**Calculated density of states near the Fermi level and defect formation energy of point defects in crystals that contain silver**

Listed here are 7 point defects in crystals that contain silver with their density of states near the Fermi level and defect formation energy, all calculated with PBE using SIESTA 5.4.2.

```
crystal,crystal structure,defect,DOS within 0.4 eV of the Fermi level (states/eV per atom),defect formation energy (eV)
Li2MgZnAg4,R-3m,"Mg-on-Li antisite, cell of 32 atoms",0.289,0.06
CaAg2P2,I4/mmm,"Ag vacancy, cell of 24 atoms",0.270,-0.30
TiTaAl3Ag,Amm2,"Al vacancy (site 2 of 3), cell of 35 atoms",0.542,2.37
Zr3Ag4Ge2,P-62m,"Ge vacancy, cell of 26 atoms",0.572,2.67
CuAg5Sn2,Pmm2,"Sn vacancy (site 1 of 2), cell of 31 atoms",0.296,1.31
AgSn2,fluorite,"Ag vacancy, cell of 23 atoms",0.514,0.09
Sr2AgAuP2,P-6m2,"P-on-Ag antisite, cell of 24 atoms",0.120,0.73
```

Where the defect formation energy is higher, the density of states near the Fermi level is generally higher too. The P-on-Ag antisite in Sr2AgAuP2 is an exception: its defect formation energy is higher than that of the Mg-on-Li antisite in Li2MgZnAg4 (0.73 eV against 0.06 eV), yet its density of states near the Fermi level is lower (0.120 states/eV per atom against 0.289 states/eV per atom). The values of density of states near the Fermi level span the interval between the P-on-Ag antisite in Sr2AgAuP2, with 0.120 states/eV per atom, and the Ge vacancy in Zr3Ag4Ge2, with 0.572 states/eV per atom.

Only neutral defects are included, and their energies are stated relative to the pure elements as the source and sink of atoms.